**Gap between filled and empty levels, defect formation energy, maximum shift of a host atom and outward shift of the neighbours computed for sulfur vacancies in crystals that contain sulfur**

Calculations with PBEsol in VASP were carried out for 16 sulfur vacancies in crystals that contain sulfur, and the resulting gap between filled and empty levels, defect formation energy, maximum shift of a host atom and outward shift of the neighbours are tabulated below.

\begin{tabular}{lrrrrrr}
\hline
crystal & crystal structure & defect & gap between filled and empty levels (eV) & defect formation energy (eV) & max. shift of a host atom (Å) & mean outward shift of neighbours (Å) \\
\hline
As2S3 & – & S vacancy (site 1 of 6), sheet, cell of 19 atoms & 2.0 & 0.554 & 1.2 & -0.378 \\
SnSO & P2\_13 & S vacancy, cell of 23 atoms & 0.2 & 1.152 & 0.3 & -0.106 \\
Hg2TeS & P6\_3mc & S vacancy, cell of 31 atoms & 0.0 & 1.184 & 1.8 & -0.117 \\
CdHgSeS & R3m & S vacancy, −3\% biaxial strain in the (0001) plane, cell of 27 atoms & 0.7 & 1.520 & 0.8 & -0.291 \\
MgTiS3 & Cm & S vacancy (next to 3 Mg and 1 Ti), cell of 29 atoms & 0.1 & 1.695 & 0.6 & 0.344 \\
TlBiS2 & R-3m & S vacancy, cell of 27 atoms & 0.6 & 1.747 & 0.2 & -0.077 \\
Zn2Cd2SeS3 & Pm & S vacancy (site 1 of 3), cell of 31 atoms & 1.7 & 2.095 & 0.6 & -0.300 \\
In2SeS & – & S vacancy, sheet, cell of 35 atoms & 0.9 & 2.420 & 0.3 & -0.249 \\
Cd6SeS5 & Cm & S vacancy (site 2 of 5), cell of 35 atoms & 1.5 & 2.673 & 0.7 & -0.242 \\
Cd3TeSeS & P3m1 & S vacancy, cell of 23 atoms & 0.3 & 2.723 & 1.0 & -0.219 \\
MgCd5Se3S3 & Pm & S vacancy (site 3 of 3), cell of 23 atoms & 1.3 & 2.753 & 0.7 & -0.230 \\
ZnCd2SeS2 & P3m1 & S vacancy (site 3 of 4), cell of 35 atoms & 0.6 & 2.862 & 0.8 & 0.069 \\
Zn6TeSe3S2 & P3m1 & S vacancy (site 1 of 2), cell of 35 atoms & 0.4 & 3.651 & 0.7 & -0.201 \\
Zn4CdS5 & R3m & S vacancy (site 2 of 5), cell of 29 atoms & 1.6 & 3.767 & 0.6 & -0.238 \\
ReTeS & F-43m & S vacancy, cell of 23 atoms & 0.0 & 3.852 & 0.1 & -0.024 \\
Mg6SeS5 & P3m1 & S vacancy (site 2 of 5), cell of 35 atoms & 1.9 & 4.217 & 0.3 & -0.209 \\
\hline
\end{tabular}

- A mean gap between filled and empty levels of 0.2 eV is found for the 4 crystals that contain tellurium, compared with 1.1 eV for the rest.
- Where the outward shift of the neighbours is larger, the gap between filled and empty levels is usually smaller.
- An exception is the S vacancy in Mg6SeS5: its outward shift of the neighbours is larger than that of the S vacancy in CdHgSeS (-0.209 Å against -0.291 Å), yet its gap between filled and empty levels is larger (1.9 eV against 0.7 eV).